This table gives calculated values of density and volume per atom for 10 crystals that contain phosphorus. The calculations were done with PBEsol in the unnamed plane-wave code. Unlike the other columns, the mean atomic mass is simply worked out from the formula of each crystal.

| crystal | density (g/cm³) | volume per atom (Å³) | mean atomic mass (u) |
|---|---|---|---|
| FeP (Pnma) | 6.59 | 10.9 | 43 |
| ScBAsP (R3m) | 3.62 | 18.5 | 40 |
| Ga6AsP5 (P3m1) | 4.37 | 20.5 | 54 |
| GaAlP2 (Cm) | 3.20 | 20.6 | 40 |
| Zn2Si2As3P (C2) | 4.46 | 20.6 | 55 |
| Ga2AsP (Ima2) | 4.77 | 21.3 | 61 |
| Mg2Si2As3P (C2) | 3.31 | 22.6 | 45 |
| Al4Ga2Sb3P3 (Pm) | 4.01 | 24.4 | 59 |
| Ba4P2O (Cmce) | 4.86 | 30.6 | 90 |
| La3PTe2 (I4/mmm) | 6.35 | 30.6 | 117 |

Broadly speaking, where the volume per atom is larger, the mean atomic mass is higher as well. Not every pair follows this. The mean atomic mass of Mg2Si2As3P (45 u) is lower than that of Zn2Si2As3P (55 u), even though Mg2Si2As3P has a larger volume per atom, 22.6 Å³ against 20.6 Å³.